Table of Poisson's ratio, transverse speed of sound, volume per atom and bulk modulus for crystals that contain silicon

For 6 crystals that contain silicon, the Poisson's ratio, transverse speed of sound, volume per atom and bulk modulus were calculated at the PET-OMat-S level using UPET 0.3.1. The results are collected in the following table.

| crystal | structure | Poisson's ratio | transverse speed of sound (km/s) | volume per atom (Å³) | bulk modulus (GPa) |
|---|---|---|---|---|---|
| HfWSi | P3m1 | 0.352 | 2.032 | 18.0 | 151 |
| Ga2CdSiAs4 | I-42m | 0.262 | 2.584 | 24.4 | 58 |
| Ni3IrSi3Ge | Pm | 0.318 | 2.892 | 13.2 | 167 |
| CaLi4MgSi2 | R3m | 0.225 | 3.584 | 18.9 | 31 |
| ZrMoSi | Fmmm | 0.258 | 3.659 | 16.6 | 167 |
| TiMnSi2 | P2_1 | 0.278 | 3.815 | 13.4 | 138 |

As a rule, though not without exception, a crystal with a larger volume per atom has a lower bulk modulus. Compare HfWSi and TiMnSi2: the volume per atom is 18.0 Å³ for HfWSi and 13.4 Å³ for TiMnSi2, so HfWSi has the larger volume per atom. Its bulk modulus, however, is higher: 151 GPa against 138 GPa.